The table lists the formation energy and mean nearest-neighbour distance of 15 crystals that contain cadmium, calculated with PET-OMat-S in UPET 0.3.1. The mean atomic mass is derived from the composition and does not depend on the calculations.

```
crystal     structure  formation energy (eV/atom)  mean nearest-neighbour distance (Å)  mean atomic mass (u)
CdH2         fluorite                        0.50                               2.2044                    38
CdGeSbN          P3m1                        0.25                               2.1774                    80
CdSnSb2          Amm2                        0.01                               2.8415                   119
Cd3As2       P4_2/nmc                       -0.08                               2.6849                    97
Cd4CBr4        I4/mmm                       -0.16                               2.6848                    87
MnZnCdTe3        Imm2                       -0.35                               2.7370                   103
CdCu2SiS4        Ama2                       -0.38                               2.2285                    49
CdPbS2         P4/mmm                       -0.46                               2.8872                    96
Cd6Te5Se           Cm                       -0.48                               2.8079                   116
Cd3Se2S          C2/m                       -0.49                               2.7245                    88
ZnCdPb3Se5         Cm                       -0.50                               2.7734                   119
ZnCdPbSe3        P3m1                       -0.52                               2.6499                   104
CaCdGeSe3         P-6                       -0.65                               2.7303                    77
MgCdTe2        Pmc2_1                       -0.67                               2.8313                    98
CaCd2S3          Cmmm                       -0.78                               2.6132                    60
```

Of the crystals listed, CdPbS2 has the largest mean nearest-neighbour distance (2.8872 Å) and CdGeSbN the smallest (2.1774 Å). The mean atomic mass and the mean nearest-neighbour distance tend to rise together: a higher mean atomic mass usually comes with a larger mean nearest-neighbour distance. ZnCdPb3Se5 does not follow this tendency: its mean atomic mass is higher than that of CdPbS2 (119 u compared with 96 u), yet its mean nearest-neighbour distance is smaller (2.7734 Å compared with 2.8872 Å). ZnCdPbSe3 is also an exception: its mean atomic mass is higher than that of CaCdGeSe3 (104 u against 77 u), yet its mean nearest-neighbour distance is smaller (2.6499 Å against 2.7303 Å).